The table below holds calculated values of lattice parameter a and minimum optical phonon frequency for 6 crystals of space group Pm-3m that contain carbon. All of them come from LDA runs in CP2K.

| crystal | a (Å) | min. optical phonon at Γ (cm⁻¹) |
|---|---|---|
| Ti3AlC | 4.10 | 230.3 |
| Ti3InC | 4.16 | 170.5 |
| Ti3CdC | 4.16 | 163.7 |
| ZnNi3C | 3.69 | 147.8 |
| CdNi3C | 3.78 | 128.2 |
| AlNi3C | 3.69 | 105.2 |

AlNi3C shows the lowest minimum optical phonon frequency, 105.2 cm⁻¹, and Ti3AlC the highest, 230.3 cm⁻¹. In most pairs of crystals, the one with the higher minimum optical phonon frequency also has the larger lattice parameter a.

Compare Ti3AlC with Ti3CdC: Ti3AlC has the higher minimum optical phonon frequency (230.3 cm⁻¹ versus 163.7 cm⁻¹) but the smaller lattice parameter a (4.10 Å versus 4.16 Å). The mean minimum optical phonon frequency is 188.2 cm⁻¹ for the 3 crystals that contain titanium and 127.1 cm⁻¹ for all others.